**Calculated volumes per atom of crystals of three elements**

For this report, the volumes per atom of 6 crystals of three elements were calculated with PBE using VASP 6.6.1, and the results are collected in the following table. The mean atomic mass in the table is not a result of the calculations, since it follows directly from the chemical formula.

```
crystal           mean atomic mass (u)  volume per atom (Å³)
Lu3Y2F (P6/mmm)                    120                  32.6
LaHfO (P3m1)                       111                  21.5
BeSn2S3 (P4/mmm)                    57                  20.2
Zn2SnN2 (Immm)                      55                  14.6
ZnGa2O2 (P6/mmm)                    47                  17.6
MgCdF4 (P-6m2)                      35                  13.9
```

The mean atomic mass and the volume per atom appear to be linked, since a higher mean atomic mass generally comes with a larger volume per atom in this set. Not all crystals fit this pattern, as the case of Zn2SnN2 and ZnGa2O2 shows: the mean atomic mass of Zn2SnN2 is higher (55 u against 47 u), while its volume per atom is smaller (14.6 Å³ against 17.6 Å³). The volume per atom ranges from 13.9 Å³ for MgCdF4, which has the smallest volume per atom, up to 32.6 Å³ for Lu3Y2F, which has the largest volume per atom.